**Films that contain cadmium: electron affinity, ionisation energy and minimum direct gap**

This table lists 6 films that contain cadmium. For each one it gives the electron affinity, ionisation energy and minimum direct gap. All values were calculated with MS2 in VASP. The geometries here were relaxed with r2SCAN first. These calculations used them as they were.

\begin{tabular}{lrrrrr}
\hline
crystal & crystal structure & film & electron affinity (eV) & ionisation energy (eV) & minimum direct gap (eV) \\
\hline
CdPbTeSe(11-20) & R3m & 8.5 Å & 3.821 & 4.994 & 1.63 \\
CdSe(110) & zinc blende & 6.6 Å & 4.020 & 5.768 & 1.75 \\
CdHgSeS(11-20) & R3m & 8.5 Å & 4.523 & 5.775 & 1.25 \\
Zn2CdSeS2(100) & I-4m2 & 9.9 Å & 3.867 & 5.922 & 2.05 \\
Cd2SeS(11-20) & P3m1 & 8.4 Å & 4.120 & 6.144 & 2.03 \\
MgCdSeS(11-20) & P3m1 & 8.3 Å & 3.655 & 6.193 & 2.54 \\
\hline
\end{tabular}

Which crystal has the largest minimum direct gap? That's MgCdSeS(11-20), at 2.54 eV. The smallest belongs to CdHgSeS(11-20), at 1.25 eV. Put the ionisation energy next to the minimum direct gap. Mostly, when one goes up, so does the other. Here's an exception. The ionisation energy of CdHgSeS(11-20), 5.775 eV, is higher than the 4.994 eV of CdPbTeSe(11-20). Even so, the minimum direct gap of CdHgSeS(11-20) is smaller: 1.25 eV, where CdPbTeSe(11-20) has 1.63 eV.